The following data cover 6 crystals that contain oxygen. Their effective electron mass, effective hole mass and band gap were calculated with LDA, using GPAW. The geometries were taken from an earlier relaxation with r2SCAN. The mean atomic mass is not a calculated result but follows from the formula.

```
crystal  structure  electron mass (mₑ)  hole mass (mₑ)  band gap (eV)  mean atomic mass (u)
SiSn3O8        R-3                 0.2             2.2           1.33                    43
BaAu2O2   I4_1/amd                 0.3             0.4           1.51                   113
BaAg2O2   I4_1/amd                 0.9             0.6           1.76                    77
LaTaO4        Cmmm                 0.8             1.3           2.27                    64
TaTl3O4      I-43m                 0.5             1.4           2.40                   107
Li2SiO3     Cmc2_1                 0.6             2.3           5.27                    15
```

The effective hole mass ranges from 0.4 mₑ for BaAu2O2 to 2.3 mₑ for Li2SiO3. The mean atomic masses and effective hole masses broadly run in opposite directions: crystals with a higher mean atomic mass mostly show a smaller effective hole mass. One departure from the tendency involves TaTl3O4 and BaAg2O2. Although TaTl3O4 has the higher mean atomic mass of the two, at 107 u against 77 u, its effective hole mass of 1.4 mₑ is larger than the 0.6 mₑ of BaAg2O2.

As is usual for LDA, the band gaps given here are likely to be smaller than those measured.